This table lists the formation energy, mean nearest-neighbour distance and density of 17 crystals that contain zinc. The values were calculated with SevenNet-0 in SevenNet. The mean atomic mass depends only on the chemical formula. It is therefore not a calculated property.

```
crystal               formation energy (eV/atom)  mean nearest-neighbour distance (Å)  density (g/cm³)  mean atomic mass (u)
ScZn4InO7 (P6_3/mmc)                       -1.86                               2.0136             5.31                    41
Mg2Zn3Se2S3 (R3m)                          -0.98                               2.4142             3.64                    50
Zn2SeS (P6_3mc)                            -0.75                               2.3921             4.58                    60
Zn4Te3Se (Pm-3m)                           -0.24                               2.8356             6.58                    90
InGaZnO4 (Imma)                            -1.65                               2.0531             6.17                    45
MgZnF4 (P-42_1m)                           -2.90                               2.0253             3.90                    28
ZnCd2HgS4 (P1)                             -0.54                               2.4715             5.16                    77
ZnHgF4 (I4_1/amd)                          -1.73                               2.2630             7.47                    57
Zn3SnO (Pm-3m)                             -0.14                               2.3395             6.81                    66
CaZn2 (P6/mmm)                             -0.29                               2.8150             4.31                    57
MnZnAl9Mo (P-6m2)                          -0.16                               2.6177             4.05                    38
MgZnCl4 (Cmmm)                             -1.49                               2.4491             2.87                    39
Zn2CdO3 (Cmc2_1)                           -1.32                               2.0339             5.85                    49
Zn2GeSnAs4 (Ama2)                          -0.16                               2.4872             5.16                    78
Zn4SiSnO8 (I-4)                            -1.72                               1.8563             4.92                    38
Mg6ZnO7 (I4/mmm)                           -2.53                               2.1236             3.94                    23
Mg2ZnCd3O6 (Cm)                            -1.63                               2.0533             5.23                    46
```

The table spans values of the formation energy from -2.90 eV/atom to -0.14 eV/atom. The top value is found for Zn3SnO. The bottom value is found for MgZnF4. When the mean nearest-neighbour distance is larger, the formation energy is usually higher too. The trend does not hold for ZnCd2HgS4 and Zn3SnO. ZnCd2HgS4 has a mean nearest-neighbour distance of 2.4715 Å, while Zn3SnO has 2.3395 Å. However, ZnCd2HgS4 has a formation energy of -0.54 eV/atom, which is lower than the -0.14 eV/atom of Zn3SnO. A similar mean nearest-neighbour distance does not mean a similar formation energy. MgZnCl4 and Zn2GeSnAs4 show this with a mean nearest-neighbour distance of 2.4491 Å and 2.4872 Å, but a formation energy of -1.49 eV/atom and -0.16 eV/atom. A mean formation energy of -1.91 eV/atom is found for the 5 crystals that contain magnesium. The remaining crystals give a mean of -0.88 eV/atom.